**Electron affinity and minimum direct gap for a set of films with (11-20) faces that contain phosphorus**

The table below lists the electron affinity and minimum direct gap of 14 films with (11-20) faces that contain phosphorus, all calculated with HSE06 in VASP 6.6.1. Before these calculations, the structures were relaxed using a different method, PBE.

```
crystal            crystal structure                   film  electron affinity (eV)  minimum direct gap (eV)
GaInAsP(11-20)                   R3m                  4.1 Å                    3.30                     2.58
AlIn2P3(11-20)                  P3m1                  4.1 Å                    3.36                     2.86
In3SbP2(11-20)                  P3m1                  4.4 Å                    3.39                     2.38
Al3As2P(11-20)                  P3m1                  4.0 Å                    3.46                     2.95
Al4GaP5(11-20)                   R3m                  3.9 Å                    3.49                     3.06
AlGaSbP(11-20)                  P3m1                  4.1 Å                    3.59                     2.42
Al2AsP(11-20)                   P3m1                  7.9 Å                    3.61                     2.51
Ga2In2AsP3(11-20)                R3m                  8.2 Å                    3.61                     2.03
AlInP2(11-20)                    R3m                  8.1 Å                    3.78                     2.52
AlInAsP(11-20)                   R3m                 12.4 Å                    3.81                     1.89
Al5As4P(11-20)                   R3m                  8.0 Å                    4.01                     2.17
B2PN(11-20)                     P3m1                  5.8 Å                    4.05                     1.88
Al4SbAsP2(11-20)                 R3m                 10.1 Å                    4.35                     1.47
Mg2Sn2As3P(11-20)                  –  9 Å, P at the surface                    4.42                     1.16
```

On the whole, crystals with a larger electron affinity have a smaller minimum direct gap, although the pattern is not perfect. Al4GaP5(11-20) goes against this. Its electron affinity is larger than that of GaInAsP(11-20) (3.49 eV against 3.30 eV), yet its minimum direct gap is larger (3.06 eV against 2.58 eV). Another case that does not fit is AlInP2(11-20) against In3SbP2(11-20). Although AlInP2(11-20) has the larger electron affinity, at 3.78 eV rather than 3.39 eV, its minimum direct gap of 2.52 eV is larger than the 2.38 eV calculated for In3SbP2(11-20). Of the crystals in the table, Al4GaP5(11-20) has the largest minimum direct gap (3.06 eV) and Mg2Sn2As3P(11-20) has the smallest minimum direct gap (1.16 eV).